Mean nearest-neighbour distance and density across a set of crystals that contain carbon

For 9 crystals that contain carbon, we calculated the mean nearest-neighbour distance and density with LDA, running GPAW. Here is what came out.

| crystal | structure | mean nearest-neighbour distance (Å) | density (g/cm³) |
|---|---|---|---|
| Si7C | Amm2 | 2.1266 | 2.54 |
| TaC | R-3m | 1.7726 | 12.29 |
| Si2Ge3Pb2C | Cmm2 | 2.2507 | 6.64 |
| Ti3NbAl2C2 | P3m1 | 2.2758 | 4.85 |
| Y2CN2O2 | P-3m1 | 1.7746 | 4.49 |
| Sc3PbC | Pm-3m | 2.4127 | 6.64 |
| TaWC2 | P3m1 | 2.0044 | 12.57 |
| PbC | R-3m | 1.8729 | 9.08 |
| GeC7 | P-43m | 1.6338 | 4.67 |

We see no clear relation between the mean nearest-neighbour distance and the density in this table. The mean nearest-neighbour distance barely separates TaC from Y2CN2O2, at 1.7726 Å and 1.7746 Å, while the density does, at 12.29 g/cm³ and 4.49 g/cm³.